The following data cover 15 point defects in crystals that contain titanium. Their maximum shift of a host atom and density of states near the Fermi level were calculated with PBE, using VASP.

```
crystal      crystal structure                                      defect  max. shift of a host atom (Å)  DOS within 0.4 eV of the Fermi level (states/eV per atom)
Ti3TaSi4                  Pmmm            O interstitial, cell of 33 atoms                            0.5                                                       0.57
TiMoN                     P31m           Mo interstitial, cell of 28 atoms                            2.0                                                       0.55
Sr2TiTaO6               P4/mmm                Sr vacancy, cell of 29 atoms                            0.1                                                       0.14
ZrTi2H3                   Ama2         Ti-on-Zr antisite, cell of 24 atoms                            0.1                                                       0.67
Ti4Al7Pt                  Pmmm  Al vacancy (site 2 of 5), cell of 23 atoms                            0.1                                                       0.66
Hf3TiN4                  Pm-3m                Hf vacancy, cell of 31 atoms                            0.1                                                       0.36
Ti3Pt                    Pm-3n         Pt-on-Ti antisite, cell of 32 atoms                            0.0                                                       1.09
Ti2AlGa                   Cmmm                Ga vacancy, cell of 31 atoms                            0.0                                                       0.88
Ti3Co3Si2Ge              P-62m         Ti-on-Si antisite, cell of 27 atoms                            0.2                                                       0.72
Ti4AlMo2Sn                R-3m         Sn-on-Mo antisite, cell of 32 atoms                            0.1                                                       0.68
TiB2                    P6/mmm            N interstitial, cell of 25 atoms                            0.1                                                       0.21
Hf7TiC4N4                 Pmm2            N interstitial, cell of 33 atoms                            0.4                                                       0.23
Ti3Nb3Al2C4              P-3m1  C vacancy (next to 6 Nb), cell of 47 atoms                            0.0                                                       0.35
TiTaNbC3                  P3m1         Ta-on-Nb antisite, cell of 24 atoms                            0.0                                                       0.33
HfTiSi4                   Amm2                Ti vacancy, cell of 29 atoms                            0.2                                                       0.25
```

At 1.09 states/eV per atom, the density of states near the Fermi level of the Pt-on-Ti antisite in Ti3Pt is the highest in the table. The density of states near the Fermi level of the Sr vacancy in Sr2TiTaO6, at 0.14 states/eV per atom, is the lowest. In this table the density of states near the Fermi level and the maximum shift of a host atom show no clear relation. Of the crystals listed, 3 contain hafnium. Their mean density of states near the Fermi level is 0.28 states/eV per atom, compared with 0.57 states/eV per atom for the others.